We report the electron affinity, minimum direct gap and ionisation energy of 8 films that contain sulfur. All values were obtained from PBEsol+D3(BJ) calculations performed with VASP. Prior to these calculations, all structures had been relaxed using PBE.

| crystal | crystal structure | film | electron affinity (eV) | minimum direct gap (eV) | ionisation energy (eV) |
|---|---|---|---|---|---|
| K2Ge2CS(11-20) | P3m1 | 7.0 Å | 1.3 | 0.3 | 1.605 |
| Al2CS(11-20) | R3m | 8.7 Å | 4.1 | 0.8 | 4.639 |
| Zn2SeS(10-10) | P6_3mc | 10.3 Å | 4.1 | 1.5 | 5.609 |
| Ga2SeS2(100) | Imm2 | 5.6 Å | 4.3 | 1.7 | 5.936 |
| Mg6Te2SeS3(10-10) | P31m | 12.8 Å | 3.5 | 2.5 | 5.976 |
| Cd2SeS(11-20) | P3m1 | 6.4 Å | 4.2 | 1.8 | 5.978 |
| ZnS(10-10) | wurtzite | 13.3 Å | 3.9 | 2.1 | 6.024 |
| CdZnS2(11-20) | R3m | 4.0 Å | 3.8 | 2.4 | 6.132 |

The ionisation energy generally follows the minimum direct gap, being higher in crystals whose minimum direct gap is larger. One departure from the trend concerns Mg6Te2SeS3(10-10) and ZnS(10-10): the minimum direct gap of Mg6Te2SeS3(10-10) is larger (2.5 eV versus 2.1 eV), yet its ionisation energy (5.976 eV) is lower than that of ZnS(10-10) (6.024 eV). Of all entries, Mg6Te2SeS3(10-10) shows the largest minimum direct gap, 2.5 eV, whereas the minimum direct gap of K2Ge2CS(11-20), 0.3 eV, is the smallest.